# Calculated mean nearest-neighbour distance and density for crystals that contain tellurium

The table lists the mean nearest-neighbour distance and density of 11 crystals that contain tellurium, calculated with PBEsol in GPAW.

```
crystal              mean nearest-neighbour distance (Å)  density (g/cm³)
TaNbW2Te8 (Pm)                                     2.747            9.196
RhTe2 (Pa-3)                                       2.652            8.959
NiTe (R3m)                                         2.498            8.417
CdHgTeSe (P3m1)                                    2.697            6.892
CdHgTeS (P3m1)                                     2.614            6.667
BaSrZnTeO6 (F-43m)                                 2.127            6.602
Ge4SnTe5 (Cm)                                      2.859            6.448
Sb2As2Te3Se3 (C2/m)                                2.769            6.095
Zn2AlCuTe4 (I-4)                                   2.577            5.557
Al2TeS (P4/mmm)                                    2.750            4.226
Mg4Te3Se (I-42m)                                   2.663            3.699
```

Of all entries, TaNbW2Te8 has the highest density (9.196 g/cm³) and Mg4Te3Se the lowest density (3.699 g/cm³). No clear trend links the density to the mean nearest-neighbour distance across these crystals.